### Calculated volume per atom, maximum zone-centre phonon frequency without LO shift and minimum optical phonon frequency for crystals that contain silver

Listed are 8 crystals that contain silver. For each, volume per atom, maximum zone-centre phonon frequency without LO shift and minimum optical phonon frequency were calculated with PET-OMAD-S, using UPET.

```json
[
  {"crystal": "Ag4SiGeSb4", "structure": "Amm2", "volume per atom (Å³)": 23.12, "max. phonon at Γ, no LO shift (cm⁻¹)": 349.9, "min. optical phonon at Γ (cm⁻¹)": -42},
  {"crystal": "Ag2O", "structure": "Pn-3m", "volume per atom (Å³)": 17.42, "max. phonon at Γ, no LO shift (cm⁻¹)": 561.2, "min. optical phonon at Γ (cm⁻¹)": 26},
  {"crystal": "AgPd2Sn", "structure": "F-43m", "volume per atom (Å³)": 16.40, "max. phonon at Γ, no LO shift (cm⁻¹)": 178.4, "min. optical phonon at Γ (cm⁻¹)": 124},
  {"crystal": "AlAgGe", "structure": "half-Heusler", "volume per atom (Å³)": 19.01, "max. phonon at Γ, no LO shift (cm⁻¹)": 227.6, "min. optical phonon at Γ (cm⁻¹)": 116},
  {"crystal": "Mg2AlAgTe4", "structure": "I-42m", "volume per atom (Å³)": 31.65, "max. phonon at Γ, no LO shift (cm⁻¹)": 302.4, "min. optical phonon at Γ (cm⁻¹)": 41},
  {"crystal": "In2Ag2Si", "structure": "Cm", "volume per atom (Å³)": 19.65, "max. phonon at Γ, no LO shift (cm⁻¹)": 197.7, "min. optical phonon at Γ (cm⁻¹)": 59},
  {"crystal": "Cu3Ag3Sn2", "structure": "Pmm2", "volume per atom (Å³)": 16.07, "max. phonon at Γ, no LO shift (cm⁻¹)": 191.9, "min. optical phonon at Γ (cm⁻¹)": 53},
  {"crystal": "Li5AgTe3", "structure": "P-62m", "volume per atom (Å³)": 24.35, "max. phonon at Γ, no LO shift (cm⁻¹)": 424.2, "min. optical phonon at Γ (cm⁻¹)": -47}
]
```

A higher maximum zone-centre phonon frequency without LO shift mostly goes with a lower minimum optical phonon frequency. The tendency does not hold for AlAgGe compared with Cu3Ag3Sn2. Although AlAgGe has the higher maximum zone-centre phonon frequency without LO shift (227.6 cm⁻¹, against 191.9 cm⁻¹ for Cu3Ag3Sn2), its minimum optical phonon frequency of 116 cm⁻¹ is higher than the 53 cm⁻¹ of Cu3Ag3Sn2. Of all entries, AgPd2Sn has the highest minimum optical phonon frequency, at 124 cm⁻¹, and Li5AgTe3 the lowest, at -47 cm⁻¹. Phonon frequencies below zero in the table are imaginary frequencies written with a minus sign. Their presence means the structure is not stable as given.